The table below lists the maximum zone-centre phonon frequency without LO shift, minimum optical phonon frequency and effective electron mass of 13 crystals of space group P-3m1, calculated with PBE in the unnamed code.

| crystal | max. phonon at Γ, no LO shift (cm⁻¹) | min. optical phonon at Γ (cm⁻¹) | electron mass (mₑ) |
|---|---|---|---|
| Zr2GeO6 | 578 | −50.1 | 1.122 |
| Zr2HfO6 | 595 | 87.6 | 0.917 |
| ScAlCu2O4 | 732 | 62.0 | 0.592 |
| AlGaCu2O4 | 746 | 62.5 | 0.526 |
| ScInCu2O4 | 699 | 45.0 | 0.487 |
| LuInCu2O4 | 700 | 33.6 | 0.472 |
| ScGaCu2O4 | 713 | 52.4 | 0.466 |
| GaInCu2O4 | 691 | 44.0 | 0.454 |
| SnSiO4 | 1096 | −236.8 | 0.433 |
| Lu2Ge2O5 | 468 | −188.0 | 0.416 |
| Sr3ZrSn2O9 | 801 | −123.5 | 0.326 |
| Cs2RbPb3I9 | 119 | −27.1 | 0.179 |
| BaSr2Sn3O9 | 749 | −132.8 | 0.165 |

Zr2GeO6 has the largest effective electron mass in the table, at 1.122 mₑ, whereas the smallest effective electron mass belongs to BaSr2Sn3O9, at 0.165 mₑ. On the whole, the minimum optical phonon frequency is higher where the effective electron mass is larger. The trend does not hold everywhere. Compare Zr2GeO6 and ScGaCu2O4, with an effective electron mass of 1.122 mₑ and 0.466 mₑ respectively. Although Zr2GeO6 has the larger effective electron mass, its minimum optical phonon frequency of −50.1 cm⁻¹ is lower than the 52.4 cm⁻¹ found for ScGaCu2O4. The effective electron mass does not change in one direction along the series ScAlCu2O4 0.592 mₑ, ScGaCu2O4 0.466 mₑ, ScInCu2O4 0.487 mₑ, even though only one element is replaced down its group. Averaged over the 3 crystals that contain zirconium, the effective electron mass is 0.788 mₑ. The remaining crystals average 0.419 mₑ. When reading the phonon frequencies, treat any negative value as an imaginary frequency. Such a frequency indicates that this form of the structure is not stable.